**Fermi velocities calculated for crystals that contain cobalt**

Calculated values of the Fermi velocities are reported for 9 crystals that contain cobalt. Quantum ESPRESSO 7.5 was used throughout, with TPSS as the method. Prior to these calculations, all structures were relaxed at the PBEsol level. The mean atomic mass was obtained from the formula and not from the calculations.

```
crystal     structure  mean atomic mass (u)  mean Fermi velocity (×10⁵ m/s)
CoRh             Cmcm                 80.92                             2.7
CoSi             Pmmn                 43.51                             3.2
TiCoRuMo         Pmmm                 75.95                             3.7
FeCo           P2_1/m                 57.39                             3.9
AlCoAg2          P3m1                 75.41                             4.5
TaCoRuMo         Pmmm                109.23                             4.6
NbCoRuMo         Pmmm                 87.21                             4.6
CoRuWMo          Pmmm                109.95                             5.3
CoSi      zinc blende                 43.51                             6.0
```

For the crystals in the table, the Fermi velocity gives no clear indication of the mean atomic mass. Of all entries, CoSi (zinc blende) shows the highest Fermi velocity (6.0 ×10⁵ m/s) and CoRh the lowest (2.7 ×10⁵ m/s).